Calculated values of band gap and volume per atom are given for 9 crystals that contain sodium. All calculations were carried out in GPAW at the PBEsol level.

```
crystal,band gap (eV),volume per atom (Å³)
K3NaH4 (Pm-3m),2.05,19.900
Na4ReSN2 (P4/mmm),0.00,16.627
CsNa2P (Heusler),0.93,26.605
Na4SnO3 (Cc),1.84,16.643
NaBiTeO (P4/nmm),0.19,22.041
KNa2AlF6 (Fm-3m),5.33,15.100
NaSn2As2 (R-3m),0.00,25.369
RbNaF2 (R-3m),5.71,16.875
NaInB2C2 (P-3m1),0.00,10.833
```

From these values, no systematic dependence of the volume per atom on the band gap can be identified. Among the listed crystals, the volume per atom of CsNa2P is largest and that of NaInB2C2 is smallest, with 26.605 Å³ and 10.833 Å³ respectively.